**Screening of crystals that contain yttrium: minimum direct gaps**

The table below lists the minimum direct gaps of 9 crystals that contain yttrium, calculated with PW91 in GPAW 26.7.0. The crystal structures used in these calculations had previously been relaxed with PBE. Unlike the other columns, the mean atomic mass is not a result of the calculations but is obtained from the formula of each crystal.

```
crystal               mean atomic mass (u)  minimum direct gap (eV)
YAl2Ga4InN8 (Cm)                        41                      1.9
YNiBi (half-Heusler)                   119                      0.5
YAlGa4N6 (P3m1)                         40                      1.9
La2LuYO6 (P3m1)                         64                      4.2
LuYAl2O6 (P-3m1)                        41                      3.9
YAlGaN3 (P2_1)                          38                      2.6
YAlIn2N4 (P3m1)                         50                      0.7
CaY2S4 (spinel)                         49                      2.5
Y2O3 (R-3c)                             45                      4.6
```

The largest minimum direct gap in the table belongs to Y2O3, with 4.6 eV. At the other end of the range lies YNiBi, with 0.5 eV. Taken across the table, minimum direct gap and mean atomic mass vary without any evident pattern between them. Averaged over the 3 crystals that contain oxygen, the minimum direct gap is 4.2 eV. The remaining crystals average 1.7 eV.